### Table of crystals that contain cobalt with net spin moments per atom

Below are 12 crystals that contain cobalt. The columns give their net spin moments per atom. These values come from r2SCAN calculations in the unnamed plane-wave code. The crystal structures were relaxed beforehand with PBEsol. The column for mean atomic mass needs no calculation. It follows directly from the formula.

| crystal | structure | mean atomic mass (u) | net moment per atom (μB) |
|---|---|---|---|
| Co2N3 | P-3m1 | 32.0 | 0.6 |
| CoRu2Sn | P4_2/mmc | 94.9 | 1.0 |
| Cd3CoO4 | Pm | 57.5 | 0.0 |
| MnCoGe2 | P6/mmm | 64.8 | 0.5 |
| Al2Co3Ag3 | Fmmm | 69.3 | 0.5 |
| Nb2Co2CuAg | Pmma | 79.2 | 0.7 |
| LaYCo4Cu4As4 | Pm | 72.7 | 0.4 |
| LiNbCoO4 | P4_322 | 31.8 | 0.4 |
| MnCoNi2 | Pmmm | 57.8 | 0.0 |
| Co5Si3Ge2 | C2/m | 52.4 | 0.3 |
| TaCo2Cu | P3m1 | 90.6 | 0.8 |
| Co12PdIr3 | P-6m2 | 86.9 | 1.5 |

Crystals with a higher mean atomic mass mostly have a larger net spin moment per atom as well. This is a tendency, not a strict rule. LaYCo4Cu4As4 and Co2N3 go against this tendency. LaYCo4Cu4As4 has the higher mean atomic mass, 72.7 u against 32.0 u. Yet its net spin moment per atom is smaller, 0.4 μB against 0.6 μB.